The table lists band gap and electron affinity for 20 films that contain silicon. All values were obtained from PBE calculations in CP2K 2026.2. The structures used here come from relaxations with PBEsol.

| crystal | crystal structure | film | band gap (eV) | electron affinity (eV) |
|---|---|---|---|---|
| SiC(10-10) | wurtzite | 16.0 Å, H-capped | 2.614 | 2.33 |
| HfSiC2(11-20) | R3m | 9.8 Å | 0.817 | 2.88 |
| Si3Ge2Sn(010) | Imm2 | 4.0 Å, H-capped | 1.506 | 3.06 |
| SiGe3(11-20) | P3m1 | 7.9 Å, H-capped | 1.464 | 3.30 |
| SiGe(010) | Cm | 7.9 Å, H-capped | 1.226 | 3.42 |
| MgSiO3(100) | C2/m | 10.3 Å | 3.068 | 3.60 |
| SiGe3Sn2(100) | Imm2 | 4.2 Å, H-capped | 1.147 | 3.66 |
| SiGe5(010) | Imm2 | 12.0 Å, H-capped | 0.758 | 3.69 |
| SiSn(100) | Pmma | 4.2 Å, H-capped | 0.298 | 3.69 |
| TiSiC2(11-20) | P6_3mc | 8.1 Å | 0.618 | 3.70 |
| HfNiSi(110) | half-Heusler | 4.0 Å | 0.203 | 3.74 |
| ZrSiO4(110) | I4_1/amd | 4.7 Å | 3.973 | 3.84 |
| Si6Ge3C(010) | Cm | 3.8 Å | 0.730 | 4.30 |
| SiGe5C2(11-20) | P3m1 | 9.0 Å | 0.185 | 4.33 |
| HfSiO4(110) | F-43m | 11.7 Å | 0.853 | 4.58 |
| LaNbSi2O8(100) | I-4m2 | 6.9 Å | 2.519 | 4.77 |
| Si2Ge2Br(010) | – | 13 Å, H-capped, Br at the surface | 0.334 | 4.91 |
| Si3GeC2(100) | Imm2 | 7.8 Å | 0.188 | 5.05 |
| SiGeO4(110) | I4_1md | 8.6 Å | 2.998 | 5.42 |
| Zn2SiO4(110) | I-42d | 9.9 Å | 2.264 | 5.45 |

In this set, band gap and electron affinity appear unrelated. With 5.45 eV, the electron affinity of Zn2SiO4(110) is the largest in the set. At the other end, SiC(10-10) has 2.33 eV.